Calculated density, minimum direct gap and lattice parameter c of crystals of space group I-4m2

This table contains calculated density, minimum direct gap and lattice parameter c for 9 crystals of space group I-4m2. Method: PBEsol+D3(BJ). Code: GPAW.

```json
[
  {"crystal": "Al3AsP2", "density (g/cm³)": 2.899, "minimum direct gap (eV)": 1.7, "c (Å)": 16.47},
  {"crystal": "Al2InAsP2", "density (g/cm³)": 3.803, "minimum direct gap (eV)": 1.7, "c (Å)": 16.86},
  {"crystal": "Al2GaAsP2", "density (g/cm³)": 3.463, "minimum direct gap (eV)": 1.6, "c (Å)": 16.49},
  {"crystal": "Al2GaAs3", "density (g/cm³)": 4.311, "minimum direct gap (eV)": 1.3, "c (Å)": 16.88},
  {"crystal": "Al2InAs2P", "density (g/cm³)": 4.204, "minimum direct gap (eV)": 1.3, "c (Å)": 17.02},
  {"crystal": "AlGa2As3", "density (g/cm³)": 4.837, "minimum direct gap (eV)": 1.0, "c (Å)": 16.86},
  {"crystal": "Mg2HgTe2Se", "density (g/cm³)": 5.386, "minimum direct gap (eV)": 0.9, "c (Å)": 18.06},
  {"crystal": "Al2BAsP2", "density (g/cm³)": 3.174, "minimum direct gap (eV)": 0.6, "c (Å)": 16.17},
  {"crystal": "Zn2HgTe2Se", "density (g/cm³)": 6.828, "minimum direct gap (eV)": 0.3, "c (Å)": 18.00}
]
```

Zn2HgTe2Se has the highest density in the table, 6.828 g/cm³. The lowest is that of Al3AsP2, 2.899 g/cm³. Crystals with a higher density tend to have a larger lattice parameter c. The trend does not hold for AlGa2As3 relative to Al2InAs2P: density 4.837 g/cm³ against 4.204 g/cm³, lattice parameter c 16.86 Å against 17.02 Å. The crystal with the higher density thus has the smaller lattice parameter c. Averaged over the 5 crystals that contain phosphorus, the density is 3.509 g/cm³. The average over the others is 5.341 g/cm³.